**Films that contain germanium and their minimum direct gap, ionisation energy and electron affinity**

The minimum direct gap, ionisation energy and electron affinity of 10 films that contain germanium follow. They were calculated with GPAW, using PBEsol.

```
crystal              crystal structure                    film  minimum direct gap (eV)  ionisation energy (eV)  electron affinity (eV)
TiGeO4(001)                     I4_1/a                   5.1 Å                      2.9                     7.5                   4.630
GeTe2O6(010)                    P2_1/c                  13.7 Å                      2.5                     6.8                   4.293
SiGeSn(100)                       Ima2         4.1 Å, H-capped                      1.8                     4.9                   3.132
Ge2SiN4(010)                    P2_1/m                   6.1 Å                      1.4                     6.3                   4.875
SiGe2(101)                    I4_1/amd         7.7 Å, H-capped                      1.3                     4.5                   3.368
ZnTl2GeSe4(100)                  I-42m                   4.0 Å                      0.8                     5.3                   4.478
Si2Ge(100)                        C2/m        17.5 Å, H-capped                      0.7                     4.5                   3.812
Ge2SnSe3(11-20)                   P3m1                   6.0 Å                      0.7                     4.6                   4.200
Ca4SiGe(101)                    P4/mmm                  12.3 Å                      0.7                     2.9                   2.232
Cd3Ge5Pb2N10(11-20)                  –  8 Å, Pb at the surface                      0.5                     4.7                   4.186
```

In most cases a higher ionisation energy goes with a larger electron affinity. This is a tendency, not a law. An exception: SiGeSn(100) has a higher ionisation energy than Si2Ge(100) (4.9 eV against 4.5 eV). Its electron affinity is smaller all the same (3.132 eV against 3.812 eV). The largest electron affinity belongs to Ge2SiN4(010), at 4.875 eV. The smallest electron affinity belongs to Ca4SiGe(101), at 2.232 eV. Split the table. The 5 crystals that contain silicon average 3.484 eV in electron affinity. The others average 4.357 eV.